### Chlorine-doped crystals: substitution energy and change in volume per atom

I ran PBEsol calculations in VASP 6.6.1 on 9 chlorine-doped crystals, and the table below collects their substitution energy and change in volume per atom.

| crystal | crystal structure | defect | substitution energy (eV) | change in volume (%) |
|---|---|---|---|---|
| CuAgS | Pnma | Cl-doped, cell of 24 atoms | 0.600 | 2.1 |
| Nb2SnC | P6_3/mmc | Cl-doped, cell of 32 atoms | 3.145 | 2.1 |
| Hg4Te3S | P-43m | Cl-doped, cell of 32 atoms | -0.309 | -0.1 |
| CdPbTe2 | R-3m | Cl-doped, cell of 28 atoms | -0.948 | 0.2 |
| MgZnCdTe3 | P6_3mc | Cl-doped, cell of 36 atoms | 0.045 | 0.7 |
| LiFeP | P4/nmm | Cl-doped, cell of 24 atoms | 1.529 | 0.0 |
| PbS | rock salt | Cl-doped, cell of 32 atoms | -0.204 | 0.7 |
| MgZn3O4 | P3m1 | Cl-doped, cell of 32 atoms | 2.600 | 4.4 |
| InAgO2 | R-3m | Cl-doped, cell of 28 atoms | 1.995 | 4.4 |

Where the substitution energy is higher, the change in volume per atom is usually larger too. Compare Cl-doped LiFeP with Cl-doped PbS: Cl-doped LiFeP has the higher substitution energy (1.529 eV versus -0.204 eV), but a change in volume per atom (0.0 %) that is smaller than that of Cl-doped PbS (0.7 %).